Below are calculated values for 15 point defects in crystals that contain mercury. The table gives the distance to the site's neighbours and change in volume per atom, computed with PBEsol in the unnamed code.

| crystal | crystal structure | defect | mean distance to neighbours (Å) | change in volume (%) |
|---|---|---|---|---|
| Cu2HgSnTe4 | I-42m | 25% Pb | 3.07 | 9.4 |
| ZnCd5Hg2Se8 | Cm | 12.5% I | 3.04 | 5.3 |
| Hg4TeS3 | P-43m | I-doped, cell of 32 atoms | 3.00 | 1.2 |
| Zn3CdHg4Te8 | R3m | Sb-doped, cell of 48 atoms | 2.94 | -0.2 |
| Ga2HgSe4 | I-4 | 25% Bi | 2.78 | 7.8 |
| Mg2Zn2Hg3Te7 | Cm | Ga-doped, cell of 28 atoms | 2.73 | 1.3 |
| GaHgSbTe | R3m | 25% Se | 2.67 | -2.1 |
| ZnHgTeSe | R3m | Ag-doped, cell of 28 atoms | 2.66 | 0.5 |
| HgCdTe2 | Cm | Zn-doped, cell of 36 atoms | 2.66 | -1.1 |
| Zn3Hg2Se5 | R3m | Cd-doped, cell of 30 atoms | 2.63 | 1.6 |
| HgTe | zinc blende | Rh-doped, cell of 32 atoms | 2.54 | -2.1 |
| MgCdHg3S5 | Imm2 | 16.7% Ag | 2.48 | -1.4 |
| Ag2HgSiS4 | I-42m | Ga-doped, cell of 32 atoms | 2.47 | -0.5 |
| AlAgHg2S4 | I-42m | Zn-doped, cell of 40 atoms | 2.37 | 0.1 |
| CdHgS2 | Pna2_1 | Cu-doped, cell of 32 atoms | 2.28 | -2.6 |

Crystals with a larger distance to the site's neighbours mostly have a larger change in volume per atom as well. GaHgSbTe with 25% Se and Zn-doped AlAgHg2S4 go against this. GaHgSbTe with 25% Se has a larger distance to the site's neighbours (2.67 Å against 2.37 Å), yet its change in volume per atom is smaller (-2.1 % against 0.1 %). The distance to the site's neighbours ranges from 2.28 Å for Cu-doped CdHgS2 to 3.07 Å for Cu2HgSnTe4 with 25% Pb. Of the crystals in the table, 5 contain sulfur. They average 2.52 Å in distance to the site's neighbours. The remaining crystals average 2.77 Å.